The following table collects elastic constant C13, elastic constant C33, density and transverse speed of sound for 10 crystals of space group P4mm. These are calculated values, obtained with MACE-MPA-0 using MACE 0.3.16.

```
crystal     C13 (GPa)  C33 (GPa)  density (g/cm³)  transverse speed of sound (km/s)
VIrRuGe        194.20     326.94           12.498                               2.3
CoNi2Pt        179.54     290.19           12.495                               2.8
Ta3V3N4        169.24     346.90           11.435                               3.1
CuPtRuMo9      223.08     242.32           11.079                               1.7
TaAlCoRu       156.10     333.97           10.916                               3.0
MnFeCo3Ni3     139.46     249.23            8.530                               3.1
TiAlCuRh       144.19     157.33            7.136                               2.5
MnZnAlCu       109.94     134.64            6.636                               2.8
Ti2Al3Co       119.56     150.83            4.403                               3.5
CsRbICl          3.54       6.33            3.195                               1.1
```

Of all the crystals listed, VIrRuGe has the highest density, at 12.498 g/cm³. The lowest density belongs to CsRbICl, at 3.195 g/cm³. Crystals with a higher density tend to have a higher elastic constant C13 as well. An exception is CoNi2Pt. Its density (12.495 g/cm³) is higher than that of CuPtRuMo9 (11.079 g/cm³), while its elastic constant C13 (179.54 GPa) is lower than that of CuPtRuMo9 (223.08 GPa).